## Point defects in crystals that contain tungsten, with calculated density of states near the Fermi level, distance to the site's neighbours and change in volume per atom

This table gives the density of states near the Fermi level, distance to the site's neighbours and change in volume per atom of 10 point defects in crystals that contain tungsten. The values come from r2SCAN calculations run in VASP 6.6.1.

```
crystal    crystal structure                      defect  DOS within 0.4 eV of the Fermi level (states/eV per atom)  mean distance to neighbours (Å)  change in volume (%)
HfTiW4                 F-43m                    6.25% Nb                                                      0.464                             2.68                  0.45
Ti2WMoSi4               Pmm2                    12.5% Sb                                                      0.486                             2.89                  4.48
W2C                    P-31m                    16.7% Ti                                                      0.413                             2.12                 −0.28
WSiC2                   P3m1                      25% In                                                      0.275                             2.19                  3.70
Ti4WC5                  R-3m                        5% S                                                      0.273                             2.32                  2.14
NiWP                   P-62m  As-doped, cell of 27 atoms                                                      0.563                             2.28                  1.18
W2B                   I4/mcm  Ga-doped, cell of 24 atoms                                                      0.514                             2.48                  2.99
WMo                CsCl type                    6.25% Nb                                                      0.468                             2.76                  0.40
W4Si7Ge                 Amm2  In-doped, cell of 36 atoms                                                      0.176                             2.71                  1.87
Nb2WSi3C6               P3m1  Sn-doped, cell of 48 atoms                                                      0.289                             2.35                  4.26
```

The largest value of the density of states near the Fermi level is 0.563 states/eV per atom, for As-doped NiWP. The smallest is 0.176 states/eV per atom, for In-doped W4Si7Ge. The density of states near the Fermi level and the distance to the site's neighbours show no clear relation in this table. The 4 crystals that contain silicon have a mean density of states near the Fermi level of 0.306 states/eV per atom. The other crystals have a mean of 0.449 states/eV per atom.